**Crystals of space group P4/mmm that contain germanium and their formation energy, lattice parameter c and net spin moment per atom outside the frozen 4f shells**

Calculations with VASP at the PBE level furnish the formation energy, lattice parameter c and net spin moment per atom outside the frozen 4f shells of the 8 crystals of space group P4/mmm that contain germanium collected in the following table. The mean atomic mass depends only on the formula and is therefore not a calculated quantity.

| crystal | formation energy (eV/atom) | c (Å) | mean atomic mass (u) | net moment per atom, without frozen 4f (μB) |
|---|---|---|---|---|
| NdSmMn4Ge4 | -0.47 | 10.964 | 80.5 | 0.00 |
| CaHoFe4Ge4 | -0.38 | 10.642 | 71.9 | 0.52 |
| TmYFe4Ge4 | -0.45 | 10.200 | 77.2 | 0.00 |
| Pr4Mn3Ge16 | -0.30 | 11.716 | 82.2 | 0.10 |
| SmYMn4Ge4 | -0.48 | 10.890 | 75.0 | 0.00 |
| Tb2CrGa6Ge2 | -0.37 | 11.590 | 84.9 | 0.20 |
| Er4Mn3Ga8Ge8 | -0.35 | 11.010 | 85.8 | 0.03 |
| PrSmV4Ge4 | -0.51 | 11.735 | 78.6 | 0.00 |

A mean net spin moment per atom outside the frozen 4f shells of 0.00 μB is found for the 3 crystals that contain samarium, and one of 0.17 μB for the remaining crystals. In most cases, the crystal with the higher formation energy of a given pair is also the one with the larger net spin moment per atom outside the frozen 4f shells. Compare Pr4Mn3Ge16 with CaHoFe4Ge4. With -0.30 eV/atom against -0.38 eV/atom, Pr4Mn3Ge16 has a higher formation energy, yet its net spin moment per atom outside the frozen 4f shells of 0.10 μB is smaller than the 0.52 μB of CaHoFe4Ge4.